Below are 12 crystals of space group R3m with their maximum zone-centre phonon frequency without LO shift, density, volume per atom and minimum optical phonon frequency. All values were calculated with GFN1-xTB in tblite 0.8.0.

| crystal | max. phonon at Γ, no LO shift (cm⁻¹) | density (g/cm³) | volume per atom (Å³) | min. optical phonon at Γ (cm⁻¹) |
|---|---|---|---|---|
| Al2Ga3As5 | 346.8 | 4.592 | 23.06 | 35.25 |
| Si3Sn5 | 354.4 | 4.849 | 29.02 | 10.19 |
| Al4Ga3As7 | 362.2 | 4.409 | 22.64 | 28.69 |
| Al3GaInP5 | 405.6 | 3.094 | 22.56 | 44.66 |
| Al4AsP3 | 423.1 | 2.661 | 21.51 | 55.46 |
| Al2Ga3As4N | 430.1 | 4.600 | 20.82 | 33.54 |
| Si4Sn | 466.0 | 3.240 | 23.69 | 35.27 |
| Si5Sn3 | 492.4 | 3.999 | 25.77 | 30.99 |
| Si3GeSn | 506.0 | 3.760 | 24.34 | 31.84 |
| Ge4Sn5C | 511.5 | 5.984 | 24.87 | 20.62 |
| Ge5Sn4C | 582.7 | 5.585 | 25.27 | −108.91 |
| GeSnC12 | 1235.3 | 5.309 | 7.50 | 74.46 |

The table suggests that the volume per atom tends to be smaller in crystals whose minimum optical phonon frequency is higher, at least as a rule. The trend breaks down for Al3GaInP5 and Al2Ga3As4N. Although Al3GaInP5 has the higher minimum optical phonon frequency of the two (44.66 cm⁻¹ and 33.54 cm⁻¹), its volume per atom is larger than that of Al2Ga3As4N (22.56 Å³ and 20.82 Å³). Si4Sn is another exception: its minimum optical phonon frequency is higher than that of Al4Ga3As7 (35.27 cm⁻¹ against 28.69 cm⁻¹), yet its volume per atom is larger (23.69 Å³ against 22.64 Å³). The mean volume per atom is 25.70 Å³ for the 4 crystals that contain silicon and 21.03 Å³ for all the others.

If you spot a minus sign among the phonon frequencies, that mode is imaginary, and it shows the structure is unstable in the form we've modelled.